# Computed ionisation energy and minimum direct gap for a set of films with (110) faces

This step of the workflow collects the ionisation energy and minimum direct gap of 12 films with (110) faces, each calculated with PBE0@PBE using GPAW. Before these calculations, the structures had been relaxed with a different method, PBE.

```
crystal        crystal structure                     film  ionisation energy (eV)  minimum direct gap (eV)
MgO(110)               rock salt                   12.0 Å                   6.382                     4.37
SrCO3(110)                  Pnma                   11.2 Å                   7.398                     5.95
Cs2GeF6(110)               Fm-3m                   13.0 Å                  10.276                     8.87
SnS2(110)                  I-42d                    8.7 Å                   7.750                     3.36
Zn3SO2(110)               Cmc2_1                   10.4 Å                   7.943                     3.84
SiO2(110)                  I-42d                    7.1 Å                   9.923                     6.26
SiGe(110)            zinc blende         15.8 Å, H-capped                   5.171                     2.22
KI(110)                CsCl type                   12.3 Å                   6.120                     4.69
BN(110)              zinc blende                   12.8 Å                   7.966                     5.28
K3Na2Cl5(110)                  –  11 Å, Na at the surface                   7.773                     5.98
HfSiO4(110)                F-43m                   11.7 Å                   7.206                     3.36
InP(110)             zinc blende                    4.2 Å                   6.185                     3.22
```

As a general tendency, the minimum direct gap and the ionisation energy rise together: crystals whose minimum direct gap is larger usually have a higher ionisation energy. SnS2(110) and KI(110) are one counterexample. The minimum direct gap of KI(110) (4.69 eV) is larger than that of SnS2(110) (3.36 eV), but the ionisation energy of KI(110) (6.120 eV) is lower than that of SnS2(110) (7.750 eV). At 10.276 eV, the ionisation energy of Cs2GeF6(110) is the highest in this set, while SiGe(110) has the lowest ionisation energy, 5.171 eV.